Calculated mean nearest-neighbour distance, minimum direct gap, energy above the bulk and electron affinity of 7 sheets that contain silicon. Method HSE06+D3, program VASP 6.6.1.

| crystal | form | mean nearest-neighbour distance (Å) | minimum direct gap (eV) | energy above the bulk (J/m²) | electron affinity (eV) |
|---|---|---|---|---|---|
| Al2Si4O11 | 2 layers | 1.63 | 6.22 | 0.179 | 1.91 |
| SiS2 | single layer | 2.29 | 2.99 | 0.250 | 4.72 |
| SiTe2 | 2 layers | 2.51 | 2.12 | 0.174 | 3.65 |
| ScSiTe3 | single layer | 2.55 | 1.77 | 0.200 | 4.50 |
| SiBiTe3 | 3 layers | 2.60 | 1.58 | 0.208 | 3.86 |
| SiSbTe3 | 2 layers | 2.58 | 1.52 | 0.211 | 3.80 |
| InSiTe3 | 2 layers | 2.56 | 1.32 | 0.211 | 4.33 |

Crystals with a larger electron affinity mostly have a higher energy above the bulk. ScSiTe3 and SiSbTe3 go against this. ScSiTe3 has the larger electron affinity (4.50 eV against 3.80 eV) but a lower energy above the bulk (0.200 J/m² against 0.211 J/m²).